Computed minimum optical phonon frequency and maximum zone-centre phonon frequency without LO shift of crystals that contain germanium

Collected below are the minimum optical phonon frequency and maximum zone-centre phonon frequency without LO shift of 15 crystals that contain germanium, obtained from PET-OMat-S calculations carried out with UPET.

```
crystal      structure  min. optical phonon at Γ (cm⁻¹)  max. phonon at Γ, no LO shift (cm⁻¹)
FeCoSiGe          P4mm                              106                                 363.4
Si7Ge5            P3m1                               49                                 476.6
Ge2Bi2Te5           Cm                              -71                                 167.0
MgCo6Si3Ge3      P-6m2                             -104                                 438.6
GeSn2N4          I-42d                               89                                 745.5
Hf3Co3SiGe2      P-62m                               53                                 330.5
Mn2CoRhGe2       P-6m2                               75                                 277.1
Si3Ge13           P3m1                               34                                 378.5
ZrWGe2           P-6m2                              122                                 257.4
Si2Ge3Pb2C        Amm2                               15                                 883.5
Ge3N4           P6_3/m                              112                                 863.0
CoIr3Si2Ge2       P4mm                              -92                                 316.4
Na2Zn3GeAs4       C222                               37                                 234.0
SiGe2Sn3N8        C2/m                              129                                 775.8
TiAgGe          I4/mmm                               50                                 264.2
```

No clear relation between minimum optical phonon frequency and maximum zone-centre phonon frequency without LO shift emerges from this table. In the table of phonon frequencies, a negative entry denotes an imaginary frequency. Such a mode indicates that the structure is not stable in the form considered here. Not all of these crystals need exist outside of calculation. Results of this kind leave open whether they can be made.